Table of net spin moment per atom, work function and density of states near the Fermi level for films that contain palladium

Below are the net spin moment per atom, work function and density of states near the Fermi level of 6 films that contain palladium. Every value was computed with PBE using SIESTA. For the structures, we used geometries relaxed with PBEsol.

| crystal | crystal structure | film | net moment per atom (μB) | work function (eV) | DOS within 0.2 eV of the Fermi level (states/eV per atom) |
|---|---|---|---|---|---|
| Mn3AuPd2(010) | Cmmm | 12.0 Å | 2.2 | 4.08 | 0.6 |
| MnCoNiPd(110) | – | 8 Å, Co at the surface | 1.6 | 4.53 | 1.0 |
| Ni3Pd2(001) | – | 9 Å, Pd at the surface | 0.5 | 5.05 | 1.5 |
| Fe3Pd(110) | Fm-3m | 4.1 Å | 2.3 | 4.41 | 0.9 |
| Co2Pd4Si3(010) | Amm2 | 5.2 Å | 0.2 | 4.58 | 0.7 |
| Co3Pd(110) | Pmmm | 6.2 Å | 1.4 | 4.87 | 1.1 |

- The work function and the net spin moment per atom run roughly against each other in this table, in that a larger work function usually comes with a smaller net spin moment per atom.
- One exception is Ni3Pd2(001) against Co2Pd4Si3(010): Ni3Pd2(001) has the larger work function (5.05 eV against 4.58 eV), yet its net spin moment per atom is larger, at 0.5 μB compared with 0.2 μB.
- In this set, Co2Pd4Si3(010) has the smallest net spin moment per atom, at 0.2 μB, and Fe3Pd(110) the largest net spin moment per atom, at 2.3 μB.